## Table of density and mean nearest-neighbour distance for crystals that contain lead

Listed below are 11 crystals that contain lead. For each, the density and mean nearest-neighbour distance were calculated with AM05, using Quantum ESPRESSO.

```
crystal                     density (g/cm³)  mean nearest-neighbour distance (Å)
MgMoPb2O6 (I4/m)                      8.351                                 2.07
PbTiO3 (cubic perovskite)             8.309                                 2.13
NbSnPb2O6 (P4/mmm)                    8.780                                 2.19
SrPbO3 (Imma)                         7.639                                 2.24
BaSrPb2O6 (Imm2)                      7.933                                 2.26
BaPbO3 (Imma)                         8.222                                 2.28
PbClF (half-Heusler)                  6.223                                 2.83
HgPbSeS (P4/mmm)                      8.803                                 2.87
SnPbSe2 (R-3m)                        7.296                                 3.00
PbTe (zinc blende)                    5.846                                 3.14
CsPbBr3 (cubic perovskite)            4.585                                 3.22
```

In most cases, the crystal with the larger mean nearest-neighbour distance has the lower density. Some pairs break this pattern. HgPbSeS and SrPbO3 form an exception. The mean nearest-neighbour distance of HgPbSeS is 2.87 Å, against 2.24 Å for SrPbO3. The density of HgPbSeS is 8.803 g/cm³, which is higher than the 7.639 g/cm³ of SrPbO3. PbClF and HgPbSeS agree closely in mean nearest-neighbour distance, with 2.83 Å and 2.87 Å. They differ clearly in density, with 6.223 g/cm³ and 8.803 g/cm³. A mean density of 8.206 g/cm³ holds for the 6 crystals that contain oxygen. The remaining crystals give a mean of 6.551 g/cm³. The highest density in the table belongs to HgPbSeS, at 8.803 g/cm³. The lowest belongs to CsPbBr3, at 4.585 g/cm³.